# Table of defect formation energy and density of states near the Fermi level for a set of hydrogen interstitials

For this screening we calculated the defect formation energy and density of states near the Fermi level of 10 hydrogen interstitials using PBE as implemented in Quantum ESPRESSO, and the results are collected in the table.

| crystal | crystal structure | defect | defect formation energy (eV) | DOS within 0.4 eV of the Fermi level (states/eV per atom) |
|---|---|---|---|---|
| TiTaSi2 | R-3m | H interstitial, cell of 29 atoms | 0.9 | 0.6 |
| ZrTaCN | R3m | H interstitial, cell of 29 atoms | 1.6 | 0.3 |
| ZrHfCrN3 | P3m1 | H interstitial, cell of 25 atoms | 1.5 | 0.3 |
| WMoN2 | Pmm2 | H interstitial, cell of 33 atoms | 1.6 | 0.5 |
| Ag5Pb2O6 | P-31m | H interstitial, cell of 27 atoms | -0.2 | 0.1 |
| Ni | fcc | H interstitial, cell of 28 atoms | 0.1 | 1.5 |
| W2MoSi6 | Fmmm | H interstitial, cell of 28 atoms | 1.5 | 0.2 |
| ZrAs | P6_3/mmc | H interstitial, cell of 33 atoms | 0.7 | 0.4 |
| Al2CoNi | P4/mmm | H interstitial, cell of 33 atoms | 0.7 | 0.5 |
| HfTiC2 | R-3m | H interstitial, cell of 29 atoms | 0.6 | 0.2 |

Averaged over the 3 crystals that contain nitrogen, the defect formation energy is 1.6 eV. For the others it is 0.6 eV. There is no clear link between the defect formation energy and the density of states near the Fermi level in these results.